Listed below are 13 crystals that contain oxygen together with their band gap, density, formation energy and mean nearest-neighbour distance. All values were obtained from r2SCAN+rVV10 calculations performed in VASP 6.6.1.

| crystal | band gap (eV) | density (g/cm³) | formation energy (eV/atom) | mean nearest-neighbour distance (Å) |
|---|---|---|---|---|
| MgTiO3 (P4mm) | 3.3 | 3.3 | -3.045 | 1.88 |
| MgScNO (P4/mmm) | 1.3 | 3.9 | -2.606 | 2.18 |
| RbMgBO3 (P6_3/mmc) | 5.0 | 4.1 | -2.560 | 1.74 |
| MgGe2SnO5 (P3m1) | 0.3 | 4.6 | -1.517 | 2.01 |
| CsReO4 (I4_1/amd) | 4.6 | 5.1 | -1.989 | 1.96 |
| Ge2CO2 (I-4m2) | 1.9 | 5.3 | -0.797 | 1.84 |
| Ba2SrCaTi4O12 (I4mm) | 2.3 | 5.3 | -3.528 | 2.09 |
| V2TeI2O (P4mm) | 0.0 | 6.0 | -1.037 | 2.53 |
| ZnCdSnO3 (P4mm) | 0.0 | 6.2 | -1.128 | 2.13 |
| LaAlO3 (cubic perovskite) | 4.0 | 6.6 | -3.761 | 2.04 |
| CdSnO2 (P4/nmm) | 1.0 | 6.9 | -1.183 | 2.22 |
| ZnCdPb2O4 (P4mm) | 1.4 | 8.6 | -1.210 | 2.18 |
| HfTeO (P3m1) | 0.0 | 9.0 | -2.084 | 2.38 |

As a tendency, the band gap is smaller for crystals whose mean nearest-neighbour distance is larger. LaAlO3 and Ge2CO2 run against the tendency: with a mean nearest-neighbour distance of 2.04 Å against 1.84 Å, LaAlO3 has the larger mean nearest-neighbour distance, whereas its band gap, 4.0 eV against 1.9 eV, is larger.